# Table of mean nearest-neighbour distance and formation energy for crystals that contain germanium

I ran PBE calculations in GPAW for 11 crystals that contain germanium and collected their mean nearest-neighbour distance and formation energy in the table below. I derived the mean atomic mass from each formula. It is not an output of the calculations.

| crystal | mean atomic mass (u) | mean nearest-neighbour distance (Å) | formation energy (eV/atom) |
|---|---|---|---|
| MgGeO3 (R-3) | 29 | 1.925 | -2.11 |
| Si2GeC (R3m) | 35 | 2.059 | 0.38 |
| Si8GeC (P1) | 31 | 2.167 | 0.13 |
| CuAgGeS3 (Cm) | 57 | 2.314 | -0.27 |
| Ni3Si2Ge (Pmm2) | 51 | 2.347 | -0.35 |
| Si11Ge (C2) | 32 | 2.374 | 0.01 |
| SiGe3 (P3m1) | 61 | 2.451 | 0.04 |
| Ge4TeS3 (R3m) | 64 | 2.510 | -0.17 |
| ScAuGe (P6_3mc) | 105 | 2.699 | -0.74 |
| Zr2Ge2PBr (P4mm) | 73 | 2.743 | -0.78 |
| Ge4Sn3Te7 (C2/m) | 110 | 3.027 | -0.16 |

Ge4Sn3Te7 has the largest mean nearest-neighbour distance in the table, at 3.027 Å, and MgGeO3 the smallest mean nearest-neighbour distance, at 1.925 Å. In general, a higher mean atomic mass goes with a larger mean nearest-neighbour distance in this set, with some exceptions. Not every crystal fits. Compared with Si11Ge, CuAgGeS3 has a higher mean atomic mass (57 u versus 32 u) but a smaller mean nearest-neighbour distance (2.314 Å versus 2.374 Å).